Results for films that contain calcium: electron affinity and mean nearest-neighbour distance

The table below lists the electron affinity and mean nearest-neighbour distance of 14 films that contain calcium, all calculated with PBE in Quantum ESPRESSO 7.5.

```
crystal	crystal structure	film	electron affinity (eV)	mean nearest-neighbour distance (Å)
CaSO4(110)	F-43m	9.1 Å	2.62	1.591
CaWO4(001)	I4_1/a	5.8 Å	3.26	1.890
CaO(110)	rock salt	5.1 Å	1.91	2.343
Ca2NF(11-20)	R-3m	3.5 Å	1.85	2.206
CaZrBi2(11-20)	R-3m	4.3 Å	3.68	2.981
KCaCO3F(11-20)	P-6m2	12.9 Å	1.75	1.779
SrCaCu2Sb2(11-20)	P-3m1	4.5 Å	2.98	2.689
K5Ca2Bi3(100)	I4/mmm	11.3 Å	2.57	3.434
Sr3Ca2O5(001)	–	13 Å, Ca at the surface	1.43	2.428
CaCl2(010)	Pnnm	9.7 Å	2.60	2.704
CaAl2SiPb(11-20)	P3m1	6.5 Å	3.88	2.678
CaSe(001)	rock salt	11.9 Å	2.60	2.941
CaMnO3(100)	Pnma	8.0 Å	5.27	1.934
Ca4ZnO5(110)	I4/m	15.9 Å	1.35	2.238
```

We see no clear connection between the electron affinity and the mean nearest-neighbour distance here.